**The minimum optical phonon frequency and density of states near the Fermi level of crystals of three elements**

The minimum optical phonon frequency and density of states near the Fermi level of 16 crystals of three elements are shown below. They were computed with CP2K at the PBE level.

| crystal | min. optical phonon at Γ (cm⁻¹) | DOS within 0.2 eV of the Fermi level (states/eV per atom) |
|---|---|---|
| In2SbP (R3m) | 41 | 0.065 |
| ScNbC2 (P4/mmm) | 181 | 0.174 |
| Al2CuIr (P4/mmm) | 99 | 0.284 |
| GePb2C (P-4m2) | 45 | 0.311 |
| Al2AsP (R-3m) | 131 | 0.319 |
| NbPbO3 (cubic perovskite) | 35 | 0.392 |
| LiGa2Ir (Heusler) | 136 | 0.422 |
| AlCuPt (half-Heusler) | 158 | 0.424 |
| AlNiCu (I4mm) | 193 | 0.466 |
| TiVGe4 (F222) | 74 | 0.471 |
| TiCrC2 (R-3m) | 163 | 0.501 |
| Ti2CdN2 (P4mm) | 47 | 0.516 |
| Au2PbSb2 (Cmcm) | -38 | 0.523 |
| AlGaCo2 (P4/mmm) | 184 | 0.561 |
| TiMoN2 (P4/mmm) | -226 | 0.599 |
| YInPd (half-Heusler) | 108 | 1.456 |

The minimum optical phonon frequency ranges from -226 cm⁻¹ for TiMoN2 to 193 cm⁻¹ for AlNiCu. These crystals show no clear trend in the density of states near the Fermi level with the minimum optical phonon frequency. The phonon frequencies are given in the table. Any negative entry is an imaginary frequency. Such a frequency indicates that the structure is not stable in this form.